Table of change in volume per atom and distance to the site's neighbours for point defects in crystals that contain tungsten

We consider 8 point defects in crystals that contain tungsten. Their change in volume per atom and distance to the site's neighbours were calculated with MACE 0.3.16 at the MACE-MPA-0+D3(BJ) level and are listed below.

```
crystal    crystal structure                      defect  change in volume (%)  mean distance to neighbours (Å)
WMoSe3S                 P3m1                    16.7% Nb                   0.4                            2.566
W3MoS8                 P-6m2  Sb-doped, cell of 36 atoms                   0.7                            2.765
WTeSe                 P6_3mc  As-doped, cell of 24 atoms                  -0.4                            2.546
WMo3Se2S6               P3m1   P-doped, cell of 36 atoms                  -0.2                            2.393
WMoSe4                 P-6m2  As-doped, cell of 24 atoms                  -0.5                            2.544
W4TeSe7                   Pm                      25% Bi                   6.0                            2.924
W4Se7S                  P3m1  In-doped, cell of 36 atoms                   0.8                            2.697
W2MoS6                    Cm  Ta-doped, cell of 36 atoms                   0.0                            2.440
```

On the whole, the crystals with the larger distance to the site's neighbours are also those with the larger change in volume per atom. As-doped WTeSe and Ta-doped W2MoS6 form an exception: with distance to the site's neighbours values of 2.546 Å and 2.440 Å, the change in volume per atom of As-doped WTeSe (-0.4 %) is smaller than that of Ta-doped W2MoS6 (0.0 %).